### Calculated work function and density of states near the Fermi level for films that contain boron

This section reports calculated values of the work function and density of states near the Fermi level for 9 films that contain boron. All calculations were carried out in VASP 6.6.1 at the r2SCAN+rVV10 level. The crystal structures had been relaxed with PBEsol beforehand.

\begin{tabular}{lrrrr}
\hline
crystal & crystal structure & film & work function (eV) & DOS within 0.2 eV of the Fermi level (states/eV per atom) \\
\hline
ScB12(001) & Fm-3m & 11.1 Å & 5.6 & 0.15 \\
Ir2Ru3B10(100) & – & 7 Å, Ir at the surface & 5.3 & 0.28 \\
RuB2(100) & – & 7 Å, Ru at the surface & 5.0 & 0.27 \\
Pd3B(001) & Pnma & 7.2 Å & 4.9 & 0.31 \\
Li2Pt3B(001) & P4\_332 & 8.4 Å & 4.5 & 0.32 \\
Cr2AlB2(100) & Cmmm & 5.8 Å & 4.4 & 0.33 \\
AlMoB(001) & Cmcm & 10.8 Å & 4.4 & 0.38 \\
Fe2B(101) & I4/mcm & 8.0 Å & 4.3 & 0.43 \\
ScVB2(010) & P2\_1/m & 4.6 Å & 3.7 & 0.55 \\
\hline
\end{tabular}

Of all crystals listed, ScB12(001) shows the largest work function (5.6 eV). At the other end of the range stands ScVB2(010), with 3.7 eV. In general, the work function is smaller where the density of states near the Fermi level is higher. A counterexample is provided by Ir2Ru3B10(100) and RuB2(100). The former has the higher density of states near the Fermi level, 0.28 states/eV per atom as opposed to 0.27 states/eV per atom, but the larger work function, 5.3 eV as opposed to 5.0 eV.